**Values of change in volume per atom, distance to the site's neighbours and substitution energy in sulfur-doped crystals**

For 12 sulfur-doped crystals I have put together the change in volume per atom, distance to the site's neighbours and substitution energy below. None of these numbers are measured. They come from PBEsol calculations run in the unnamed code.

```
crystal    crystal structure                     defect  change in volume (%)  mean distance to neighbours (Å)  substitution energy (eV)
Zr3NbN4                 Cmmm  S-doped, cell of 32 atoms                 3.024                            2.454                       2.4
BaTiO3                  Amm2  S-doped, cell of 40 atoms                 3.914                            2.310                       4.0
Ti8C5                   R-3m  S-doped, cell of 26 atoms                 2.520                            2.257                      −0.1
In2Ni3Se2               R-3m  S-doped, cell of 28 atoms                −0.726                            2.141                      −0.4
Cu3AsSe4               I-42m  S-doped, cell of 32 atoms                −0.982                            2.264                      −0.2
Cd3TeSe2                P3m1  S-doped, cell of 54 atoms                −0.451                            2.568                      −0.1
YCuO2                   R-3m  S-doped, cell of 52 atoms                 1.497                            2.008                       2.9
K4PCl                   R-3m  S-doped, cell of 24 atoms                 0.013                            3.221                      −2.3
ZnSnAs2                I-42d  S-doped, cell of 32 atoms                 0.135                            2.534                      −0.1
Pd3P                    Pnma  S-doped, cell of 32 atoms                 0.328                            2.427                       1.3
SrCa4O5                 C2/m  S-doped, cell of 30 atoms                 4.217                            2.636                       3.1
Ca2PtO4                 Pbam  S-doped, cell of 28 atoms                 4.240                            2.260                       1.6
```

In this table the substitution energy and the distance to the site's neighbours show no clear relation to each other. The distance to the site's neighbours ranges from 2.008 Å for S-doped YCuO2 up to 3.221 Å for S-doped K4PCl.

The defects are neutral, and their energies refer to atoms exchanged with the pure elements.